## Computed band gap and mean nearest-neighbour distance for crystals that contain selenium

What follows are the calculated band gap and mean nearest-neighbour distance of 11 crystals that contain selenium. The method was rSCAN, and the program was VASP 6.6.1. No calculation was needed for the mean atomic mass. The chemical formula fixes it.

```
crystal,mean atomic mass (u),band gap (eV),mean nearest-neighbour distance (Å)
MgSe (zinc blende),51.64,3.286,2.570
Sn3TeSe2 (P-3m1),106.95,0.000,3.043
PdBiSe (P2_13),131.46,0.000,2.681
HgSe (zinc blende),139.78,0.000,2.683
Mg2Zn2SeS3 (Amm2),44.32,2.750,2.387
CdPbSe2 (P3m1),119.39,1.208,2.729
GeSe2 (Pbcn),76.86,0.000,2.494
PbSe2 (Pbcn),121.71,0.259,2.620
ZnHgTeSe (R3m),118.14,0.000,2.612
CdSe2 (Pa-3),90.12,0.998,2.524
Cu2HgSnSe4 (I-42m),95.28,0.000,2.473
```

Crystals with a higher mean atomic mass tend to have a larger mean nearest-neighbour distance as well. PdBiSe and Sn3TeSe2 break the pattern. The mean atomic mass of PdBiSe, 131.46 u, is higher than the 106.95 u of Sn3TeSe2. Even so, its mean nearest-neighbour distance is smaller: 2.681 Å against 3.043 Å. The mean nearest-neighbour distance spans a range from 2.387 Å for Mg2Zn2SeS3 to 3.043 Å for Sn3TeSe2.